We report calculated work function and density of states near the Fermi level for 17 single layers. Calculations used PBE+D3(BJ) in VASP 6.6.1.

| crystal | work function (eV) | DOS within 0.2 eV of the Fermi level (states/eV per atom) |
|---|---|---|
| Ce2TeI2 | 3.8 | 2.6 |
| NbCoTe2 | 4.4 | 0.8 |
| Cu2Sb2Se5 | 4.9 | 0.6 |
| TiVS4 | 5.6 | 0.6 |
| Ta4MoS10 | 5.8 | 0.5 |
| NbVS4 | 5.9 | 0.5 |
| VSnSeS3 | 5.6 | 0.5 |
| WSeC | 4.4 | 0.5 |
| CoNiO4 | 7.7 | 0.4 |
| Zr2HfTaS8 | 5.3 | 0.3 |
| ZrSnTe4 | 5.1 | 0.3 |
| VPt3Se8 | 5.3 | 0.3 |
| NbW3S8 | 5.7 | 0.3 |
| Hf2TaSe4S2 | 5.0 | 0.3 |
| MnSnH3 | 4.4 | 0.3 |
| W4Te7Se | 4.3 | 0.2 |
| YNbSe4 | 5.7 | 0.2 |

No clear relation between density of states near the Fermi level and work function is apparent in this set. CoNiO4 has the largest work function in the table (7.7 eV), and Ce2TeI2 has the smallest work function (3.8 eV).